### Crystals that contain cobalt: calculated maximum atomic spin moments

The following table gives calculated maximum atomic spin moments for 9 crystals that contain cobalt. The calculations used PBE and were carried out in VASP. Keep in mind that the geometries come from an earlier relaxation with LDA. The mean atomic mass in the table is not a calculated result. It follows directly from the formula.

```
crystal     structure  max. spin moment of an atom (μB)  mean atomic mass (u)
SrCoO2         P3_121                              2.38                    45
MnCo2Si       Heusler                              2.91                    50
BaCoO2         P3_121                              2.37                    57
Fe3CoNi8         P2/m                              2.78                    58
V4Co7Ge6        Im-3m                              0.82                    62
CaTaCo5Ni5       Cmm2                              1.45                    67
CoNiPt2Si2       R-3m                              1.57                    94
CoIrRu           P3m1                              1.24                   117
CoW3            Fm-3m                              1.09                   153
```

The largest maximum atomic spin moment in the table belongs to MnCo2Si, and the smallest maximum atomic spin moment belongs to V4Co7Ge6. The table shows an inverse tendency between mean atomic mass and maximum atomic spin moment. A higher mean atomic mass mostly comes with a smaller maximum atomic spin moment. A counterexample: CoNiPt2Si2 (mean atomic mass 94 u, maximum atomic spin moment 1.57 μB) and V4Co7Ge6 (mean atomic mass 62 u, maximum atomic spin moment 0.82 μB). The mean atomic mass of CoNiPt2Si2 is higher, yet its maximum atomic spin moment is larger.